### Crystals with the half-Heusler structure that contain fluorine: volume per atom and static permittivity

Each row of the table is one of 10 crystals with the half-Heusler structure that contain fluorine, and the columns give the volume per atom and static permittivity. These numbers were not measured but calculated, with PBEsol in Quantum ESPRESSO.

| crystal | volume per atom (Å³) | static relative permittivity |
|---|---|---|
| HfNF | 11.2 | 27 |
| MgHF | 9.6 | 11 |
| TiNF | 9.6 | 130 |
| LaOF | 15.4 | 16 |
| SrHF | 15.9 | 8 |
| CaHF | 13.0 | 9 |
| ZrNF | 11.4 | 36 |
| BaHF | 19.8 | 9 |
| ZnHF | 9.7 | 37 |
| CdHF | 12.4 | 21 |

Consider the series TiNF 9.6 Å³, ZrNF 11.4 Å³, HfNF 11.2 Å³. Only one element changes here, each time to the next one down the same group. The volume per atom does not move steadily in one direction along the series. As a rule, crystals with a larger volume per atom have a lower static permittivity, though the rule does not hold in every case. We can see an exception when we compare ZrNF with MgHF. ZrNF has the larger volume per atom (11.4 Å³ against 9.6 Å³), and yet its static permittivity of 36 is higher than the 11 of MgHF.